Electron affinity, ionisation energy, surface energy and band gap of films that contain lithium

Listed below are electron affinity, ionisation energy, surface energy and band gap of 10 films that contain lithium. All values were calculated with r2SCAN using VASP.

| crystal | crystal structure | film | electron affinity (eV) | ionisation energy (eV) | surface energy (J/m²) | band gap (eV) |
|---|---|---|---|---|---|---|
| LiF(110) | rock salt | 10.1 Å | 0.6 | 7.533 | 0.97 | 6.964 |
| Li3ICl2(110) | I4/mmm | 5.5 Å | 1.1 | 7.039 | 0.05 | 5.923 |
| Li2GeO3(100) | Cmc2_1 | 4.8 Å | 1.9 | 6.337 | 0.69 | 4.421 |
| LiSi2N3(110) | Cmc2_1 | 13.8 Å | 1.5 | 5.691 | 1.88 | 4.234 |
| LiScO2(001) | P4_12_12 | 9.9 Å | 1.3 | 5.227 | 1.35 | 3.942 |
| LiC(100) | Immm | 9.1 Å | 2.5 | 6.242 | 0.58 | 3.727 |
| Li3Al2GaO6(010) | C2/m | 4.3 Å | 2.6 | 5.675 | 2.39 | 3.083 |
| LiGaSe2(110) | I-42d | 4.2 Å | 3.4 | 6.357 | 0.32 | 3.001 |
| LiMgAs(110) | half-Heusler | 4.4 Å | 2.6 | 4.664 | 0.70 | 2.036 |
| Li9Bi2Sb(001) | Immm | 7.0 Å | 3.3 | 4.239 | 0.59 | 0.890 |

Broadly, ionisation energy rises with band gap. The tendency fails for LiSi2N3(110) and LiGaSe2(110): band gap 4.234 eV against 3.001 eV, ionisation energy 5.691 eV against 6.357 eV. The crystal with the larger band gap, LiSi2N3(110), has the lower ionisation energy.